### Computed mean nearest-neighbour distance, surface energy, ionisation energy and band gap of films that contain boron

The mean nearest-neighbour distance, surface energy, ionisation energy and band gap shown here were obtained from PBE calculations in the unnamed code for 17 films that contain boron.

| crystal | crystal structure | film | mean nearest-neighbour distance (Å) | surface energy (J/m²) | ionisation energy (eV) | band gap (eV) |
|---|---|---|---|---|---|---|
| BN(11-20) | wurtzite | 6.4 Å | 1.50 | 2.2 | 6.478 | 3.6 |
| LaB5C(110) | P4mm | 5.9 Å | 1.81 | 2.0 | 4.692 | 0.3 |
| BAsO4(100) | I-4 | 6.9 Å | 1.50 | 1.6 | 7.022 | 3.3 |
| AlBPN(11-20) | P3m1 | 7.9 Å | 1.71 | 1.2 | 5.209 | 1.7 |
| AlB2P3(110) | Cmc2_1 | 15.5 Å | 2.03 | 1.1 | 5.010 | 0.9 |
| AlBN2(11-20) | P3m1 | 7.1 Å | 1.63 | 0.7 | 4.946 | 2.1 |
| InB3Sb2P2(11-20) | R3m | 7.4 Å | 2.12 | 0.5 | 4.935 | 0.6 |
| AlBAs2(11-20) | R3m | 13.0 Å | 2.17 | 0.5 | 4.757 | 0.2 |
| GaBP2(11-20) | P3m1 | 7.1 Å | 2.04 | 0.4 | 5.180 | 0.9 |
| AlGaBAs3(11-20) | P3m1 | 9.6 Å | 2.26 | 0.4 | 4.962 | 0.6 |
| YInB2N4(010) | Cm | 5.8 Å | 1.63 | 0.4 | 4.346 | 0.8 |
| AlBSb2(11-20) | R3m | 4.0 Å | 2.32 | 0.4 | 5.155 | 1.1 |
| AlGaInBSb4(010) | Cm | 4.3 Å | 2.45 | 0.3 | 5.054 | 1.1 |
| In2BSb2P(11-20) | P3m1 | 8.4 Å | 2.43 | 0.3 | 4.545 | 0.3 |
| GaInBAs3(11-20) | P3m1 | 7.9 Å | 2.29 | 0.2 | 4.794 | 0.7 |
| B2Te5(100) | I4/m | 12.0 Å | 2.37 | 0.2 | 5.055 | 0.6 |
| InBP2(11-20) | P3m1 | 7.3 Å | 2.10 | 0.0 | 4.842 | 0.6 |

BAsO4(100) came out with the highest ionisation energy, 7.022 eV, and YInB2N4(010) with the lowest ionisation energy, 4.346 eV. I found that a higher ionisation energy usually went together with a larger band gap.

This did not hold for GaBP2(11-20) and AlBN2(11-20). The ionisation energy of GaBP2(11-20) was higher, 5.180 eV against 4.946 eV, yet its band gap was smaller, 0.9 eV against 2.1 eV. A second departure from the tendency appeared for InB3Sb2P2(11-20) against YInB2N4(010). The higher ionisation energy belonged to InB3Sb2P2(11-20) (4.935 eV, compared with 4.346 eV for YInB2N4(010)), but the band gap we calculated for InB3Sb2P2(11-20) (0.6 eV) is smaller than that for YInB2N4(010) (0.8 eV).